Crystals of space group P-1, calculated formation energy and mean nearest-neighbour distance

The table lists the formation energy and mean nearest-neighbour distance of 10 crystals of space group P-1, calculated with PET-OMAD-S in UPET 0.3.1. Mean atomic masses follow from the formulas, not from the calculations.

| crystal | formation energy (eV/atom) | mean nearest-neighbour distance (Å) | mean atomic mass (u) |
|---|---|---|---|
| W3Mo | -0.002 | 2.724 | 161.9 |
| RuP4 | -0.521 | 2.213 | 45.0 |
| RuAs4 | -0.187 | 2.431 | 80.2 |
| La3CI5 | -1.340 | 2.776 | 118.1 |
| Si4GeC | 0.097 | 1.995 | 32.8 |
| Hf4ZnAl4Ga2Ag | -0.421 | 2.725 | 94.5 |
| RuSb4 | -0.046 | 2.622 | 117.6 |
| PdPtAs4 | -0.276 | 2.426 | 100.2 |
| Sc3Al2InN6 | -1.370 | 2.105 | 32.3 |
| Si4GeSn | 0.056 | 2.392 | 50.6 |

The mean nearest-neighbour distance ranges from 1.995 Å for Si4GeC to 2.776 Å for La3CI5. Where the mean nearest-neighbour distance is larger, the mean atomic mass is mostly higher as well. The tendency fails for Hf4ZnAl4Ga2Ag compared with RuSb4: mean nearest-neighbour distance 2.725 Å against 2.622 Å, yet mean atomic mass 94.5 u against 117.6 u, so its mean atomic mass is lower despite its larger mean nearest-neighbour distance.